Calculations with PBE+D3(BJ), run in CP2K 2026.2, provide the density and volume per atom of the 12 crystals that contain lithium below. Unlike the other columns, the mean atomic mass follows directly from the formula, not from the calculations.

\begin{tabular}{lrrrr}
\hline
crystal & structure & density (g/cm³) & volume per atom (Å³) & mean atomic mass (u) \\
\hline
LiPH2O2 & C2/m & 1.6 & 12.10 & 12.0 \\
Li2HClO & Pnma & 1.5 & 14.56 & 13.3 \\
LiMg & WC type & 1.3 & 20.27 & 15.6 \\
Li2AgHF2 & P-3m1 & 4.4 & 10.07 & 26.8 \\
LiIO4 & I4\_1/a & 4.4 & 12.56 & 33.0 \\
LiMgAs & Pnma & 3.1 & 19.22 & 35.4 \\
LiAgF2 & Pmn2\_1 & 4.8 & 13.09 & 38.2 \\
LiBSe2 & P3m1 & 4.1 & 17.62 & 43.9 \\
LiAlAg2 & Heusler & 6.9 & 15.01 & 62.4 \\
LiInTe2 & I-42d & 4.9 & 32.03 & 94.2 \\
LiPb & Amm2 & 7.7 & 23.00 & 107.1 \\
LiAu2 & P6/mmm & 13.0 & 17.06 & 133.6 \\
\hline
\end{tabular}

The density and the mean atomic mass mostly rise together: a higher density usually comes with a higher mean atomic mass. One exception involves LiPH2O2 and LiMg. The density of LiPH2O2 (1.6 g/cm³) exceeds that of LiMg (1.3 g/cm³), while its mean atomic mass (12.0 u) is lower than that of LiMg (15.6 u).

LiMg has the heavier atoms, yet LiPH2O2 has the higher density. The reason is the larger volume per atom of LiMg, 20.27 Å³ compared with 12.10 Å³. Averaged over the 3 crystals that contain oxygen, the density is 2.5 g/cm³. The remaining crystals average 5.6 g/cm³. At 13.0 g/cm³, the density of LiAu2 is the highest in the table. The lowest density belongs to LiMg, with 1.3 g/cm³.